Crystals that contain zirconium and their volume per atom, elastic constant C44, shear modulus and elastic constant C33

The table lists 12 crystals that contain zirconium. For each one it gives the volume per atom, elastic constant C44, shear modulus and elastic constant C33. All values were calculated with SevenNet-l3i5+D3(BJ) in SevenNet.

| crystal | structure | volume per atom (Å³) | C44 (GPa) | shear modulus (GPa) | C33 (GPa) |
|---|---|---|---|---|---|
| ZrS2 | CdI2 type | 22.031 | 14 | 25.7 | 52.45 |
| ZrO2 | P4_2/nmc | 11.482 | 25 | 61.9 | 256.15 |
| Zr2Se3S | P3m1 | 24.013 | 14 | 21.9 | 51.31 |
| ZrTiZn2O6 | R3 | 11.122 | 61 | 62.8 | 235.75 |
| Ba2ZrPbO6 | P4/mmm | 15.625 | 67 | 76.3 | 248.22 |
| Zr3Hf2O10 | R-3m | 11.011 | 136 | 97.4 | 331.46 |
| ZrSe2 | CdI2 type | 24.733 | 13 | 20.6 | 45.93 |
| ZrSi4C5 | R3m | 11.402 | 6 | 42.8 | 389.97 |
| ZrZnO3 | R3c | 11.939 | 58 | 59.5 | 200.56 |
| ZrHfPb2O6 | R3m | 14.658 | 47 | 56.6 | 186.80 |
| Ba2ZrSnO6 | P4/mmm | 14.786 | 86 | 93.1 | 293.56 |
| ZrGeO4 | I4_1/amd | 12.010 | 77 | 80.3 | 416.36 |

Zr3Hf2O10 has the highest elastic constant C44 in the table, with 136 GPa. ZrSi4C5 has the lowest elastic constant C44, with 6 GPa. Compare the shear modulus and elastic constant C44 columns. Mostly, where the shear modulus is higher, the elastic constant C44 is higher too.

Not all crystals follow it. ZrSi4C5 has a higher shear modulus than Zr2Se3S, 42.8 GPa versus 21.9 GPa. Its elastic constant C44, however, is lower: 6 GPa versus 14 GPa. Split the table into two groups. The 8 crystals that contain oxygen have a mean elastic constant C44 of 70 GPa. The rest have a mean of 12 GPa.